# Maximum gap near the Fermi level and outward shift of the neighbours of phosphorus vacancies in crystals that contain phosphorus

All 9 phosphorus vacancies in crystals that contain phosphorus in the table were run with PBEsol in GPAW, and the columns give maximum gap near the Fermi level and outward shift of the neighbours.

| crystal | crystal structure | defect | max. gap near the Fermi level (eV) | mean outward shift of neighbours (Å) |
|---|---|---|---|---|
| Al2AsP | P-4m2 | P vacancy, cell of 63 atoms | 1.09 | -0.22 |
| Li4PH | C2/c | P vacancy, cell of 23 atoms | 0.52 | 0.02 |
| NaZnP | P4/nmm | P vacancy, cell of 23 atoms | 0.26 | -0.11 |
| PtP2 | Pa-3 | P vacancy, cell of 23 atoms | 0.44 | -0.02 |
| AlGa2P3 | P3m1 | P vacancy (site 4 of 6), cell of 35 atoms | 0.53 | -0.25 |
| Ga2AsP | R3m | P vacancy, cell of 27 atoms | 0.66 | -0.23 |
| In2AsP | P3m1 | P vacancy, cell of 35 atoms | 0.22 | -0.26 |
| Si2P2S | Cmc2_1 | P vacancy, cell of 29 atoms | 0.55 | -0.24 |
| In5As2P3 | Cm | P vacancy (site 2 of 3), cell of 29 atoms | 0.53 | -0.28 |

The largest maximum gap near the Fermi level in the table belongs to the P vacancy in Al2AsP at 1.09 eV, and the smallest to the P vacancy in In2AsP at 0.22 eV. No clear trend links outward shift of the neighbours to maximum gap near the Fermi level in this set.